The following table collects the calculated density of states near the Fermi level, maximum atomic spin moment and density of 6 crystals of three elements. The calculations were carried out in VASP at the PBEsol level.

| crystal | structure | DOS within 0.2 eV of the Fermi level (states/eV per atom) | max. spin moment of an atom (μB) | density (g/cm³) |
|---|---|---|---|---|
| FeHO2 | Cmcm | 0.645 | 3.3 | 4.5 |
| Li6FePb2 | P-62m | 0.814 | 2.8 | 5.1 |
| TiVO4 | R-3m | 0.525 | 1.0 | 5.1 |
| ZrMnC | I-4m2 | 0.822 | 2.2 | 6.6 |
| MnNi6Pd | P4/mmm | 1.476 | 3.0 | 9.6 |
| TiCuPt | half-Heusler | 1.323 | 0.5 | 10.7 |

The density and the density of states near the Fermi level tend to rise together across the table. Of TiVO4 and FeHO2, it is TiVO4 that has the higher density (5.1 g/cm³, against 4.5 g/cm³ for FeHO2). Its density of states near the Fermi level, however, is lower: 0.525 states/eV per atom against 0.645 states/eV per atom. The highest density in the table belongs to TiCuPt, with 10.7 g/cm³, and the lowest to FeHO2, with 4.5 g/cm³.